The table below lists the distance to the site's neighbours and change in volume per atom of 14 copper-doped crystals that contain silicon, calculated with SevenNet-0 in SevenNet.

```
crystal,crystal structure,defect,mean distance to neighbours (Å),change in volume (%)
CoPtSi4,P4/mmm,"Cu-doped, cell of 24 atoms",2.419,1.36
Co2Si,Pnma,"Cu-doped, cell of 24 atoms",2.558,0.94
NiPdSiGe,Pmc2_1,"Cu-doped, cell of 32 atoms",2.479,0.61
Co3NiSi8,I4/mmm,"Cu-doped, cell of 48 atoms",2.432,0.45
WSiGe,I4mm,"Cu-doped, cell of 27 atoms",2.714,0.21
NbSiAs,P4/nmm,"Cu-doped, cell of 24 atoms",2.568,0.01
Zn2SiSnO6,R3,"Cu-doped, cell of 40 atoms",2.193,-0.15
SiGe,zinc blende,"Cu-doped, cell of 54 atoms",2.348,-0.17
ZnSiN2,Pna2_1,"Cu-doped, cell of 32 atoms",2.073,-0.28
Ti2Si3Ge,C2,"Cu-doped, cell of 36 atoms",2.641,-0.36
PdPtSi2,Pmc2_1,"Cu-doped, cell of 32 atoms",2.662,-0.61
PdPtSi,half-Heusler,"Cu-doped, cell of 24 atoms",2.481,-0.68
NiPtSi,half-Heusler,"Cu-doped, cell of 24 atoms",2.368,-0.98
BaSi2,Pnma,"Cu-doped, cell of 24 atoms",2.531,-1.51
```

The data showed no consistent trend between the change in volume per atom and the distance to the site's neighbours.